### Crystals of space group Amm2 that contain silicon: volume per atom and formation energy

The table lists the volume per atom and formation energy of 11 crystals of space group Amm2 that contain silicon. All values were calculated with PBEsol in GPAW 26.7.0.

| crystal | volume per atom (Å³) | formation energy (eV/atom) |
|---|---|---|
| Si15Sn | 20.854 | 0.04 |
| WMoSiGe3 | 14.499 | -0.23 |
| TiPtSi4 | 14.100 | -0.31 |
| HfTiW2Si8 | 14.425 | -0.32 |
| NbWSi3Ge | 14.278 | -0.42 |
| NbSi | 15.634 | -0.43 |
| TiVSi4 | 13.386 | -0.51 |
| TiTaSi4 | 14.311 | -0.51 |
| TiNbSi4 | 14.310 | -0.58 |
| Ni5PtSi3 | 11.531 | -0.59 |
| GeSiO3 | 11.530 | -1.91 |

Crystals with a higher formation energy tend to have a larger volume per atom. The trend is not strict. The trend does not hold for TiPtSi4 and NbSi. TiPtSi4 has a higher formation energy than NbSi (-0.31 eV/atom and -0.43 eV/atom). Its volume per atom of 14.100 Å³ is still smaller than the 15.634 Å³ of NbSi. The volume per atom of Si15Sn is the largest in this set, at 20.854 Å³. At the other end, GeSiO3 has a volume per atom of 11.530 Å³.